The 7 crystals that contain cobalt in the following table were each treated with r2SCAN in Quantum ESPRESSO, and the table shows the calculated density of states near the Fermi level, degree of spin polarisation near the Fermi level and maximum atomic spin moment. The geometries come from an earlier relaxation with PBEsol.

| crystal | DOS within 0.2 eV of the Fermi level (states/eV per atom) | degree of spin polarisation (%) | max. spin moment of an atom (μB) |
|---|---|---|---|
| Al2CoCu (P4/mmm) | 0.260 | 5.5 | 0.77 |
| MnFeCo2 (P2/m) | 0.428 | 39.3 | 3.35 |
| MnCoNi2 (Pmmm) | 0.512 | 47.8 | 3.59 |
| CoNi3B2 (Fmm2) | 0.530 | 15.4 | 1.37 |
| MnCoNiPd (Pmm2) | 0.533 | 50.6 | 3.77 |
| CoNi3 (C2/m) | 1.101 | 76.3 | 2.05 |
| CoNi3 (P6_3/mmc) | 1.239 | 80.6 | 2.12 |

Crystals with a higher density of states near the Fermi level tend to have a higher degree of spin polarisation near the Fermi level as well, although the trend is not perfect. The trend does not hold everywhere. Compare CoNi3B2 and MnFeCo2, with a density of states near the Fermi level of 0.530 states/eV per atom and 0.428 states/eV per atom respectively. Although CoNi3B2 has the higher density of states near the Fermi level, its degree of spin polarisation near the Fermi level of 15.4 % is lower than the 39.3 % found for MnFeCo2.

CoNi3 (P6_3/mmc) has the highest density of states near the Fermi level in the table, at 1.239 states/eV per atom, whereas the lowest density of states near the Fermi level belongs to Al2CoCu, at 0.260 states/eV per atom. Although the density of states near the Fermi level of CoNi3B2 (0.530 states/eV per atom) is almost equal to that of MnCoNiPd (0.533 states/eV per atom), their degrees of spin polarisation near the Fermi level differ clearly, at 15.4 % and 50.6 %.